**Table: effective hole mass, minimum direct gap and effective electron mass of crystals that contain aluminium**

The table below lists the effective hole mass, minimum direct gap and effective electron mass of 8 crystals that contain aluminium, calculated with PBEsol in VASP.

```
crystal      structure  hole mass (mₑ)  minimum direct gap (eV)  electron mass (mₑ)
LaAl2GaO6           R3           2.056                     4.01               0.375
Sc2AlIn3N6        C2/m           0.543                     2.08               0.222
ScAlIn2N4         C2/m           0.469                     1.82               0.188
Al3In2AsP4         R3m           0.252                     1.57               0.347
AlB2As2P          P3m1           0.308                     1.55               0.355
Y2Al5N7           R-3m           0.434                     1.37               0.390
YSc2Al2N5         R-3m           0.434                     1.32               0.296
Al2GaIn2As5       Imm2           0.096                     0.51               0.043
```

If the crystals are compared in pairs, the one with the larger minimum direct gap usually also has the larger effective hole mass. The trend does not hold everywhere. Compare Al3In2AsP4 and YSc2Al2N5, with a minimum direct gap of 1.57 eV and 1.32 eV respectively. Although Al3In2AsP4 has the larger minimum direct gap, its effective hole mass of 0.252 mₑ is smaller than the 0.434 mₑ found for YSc2Al2N5. At the top of the range for effective hole mass is LaAl2GaO6, with 2.056 mₑ. At the bottom is Al2GaIn2As5, with 0.096 mₑ. These results do not show whether each crystal can be made, and a number of them are purely hypothetical.